Here are the densities I calculated for 9 crystals of space group P2_1/m, using PBE as implemented in VASP. The mean atomic mass is listed only for reference, since it follows from the formula rather than from the calculations.

| crystal | density (g/cm³) | mean atomic mass (u) |
|---|---|---|
| Na | 1.0 | 22.99 |
| Mg | 1.7 | 24.30 |
| MgS | 2.6 | 28.18 |
| BN | 2.7 | 12.41 |
| Si | 2.9 | 28.09 |
| Na2SrO2 | 3.5 | 33.12 |
| Ba | 3.6 | 137.33 |
| SbP | 4.8 | 76.37 |
| MgSnN | 5.6 | 52.34 |

The density ranges from 1.0 g/cm³ for Na up to 5.6 g/cm³ for MgSnN. The density follows the mean atomic mass fairly well, in the sense that crystals whose mean atomic mass is higher mostly have a higher density too.

Mg and BN go against the trend. With a mean atomic mass of 24.30 u, Mg lies above BN at 12.41 u, while its density is lower, at 1.7 g/cm³ against 2.7 g/cm³. Although the atoms of Mg are heavier than those of BN, Mg is less dense. The reason is the volume per atom: 23.24 Å³ for Mg against 7.57 Å³ for BN. Density is mean atomic mass over volume per atom, so the extra room more than makes up for the heavier atoms. A further case is Ba set against MgSnN. Even though the mean atomic mass of Ba (137.33 u) is higher than that of MgSnN (52.34 u), its density is lower, at 3.6 g/cm³ compared with 5.6 g/cm³ for MgSnN. Ba has the heavier atoms, yet it is less dense than MgSnN. This follows from its larger volume per atom, 63.77 Å³ against 15.48 Å³, since density is simply mean atomic mass over volume per atom.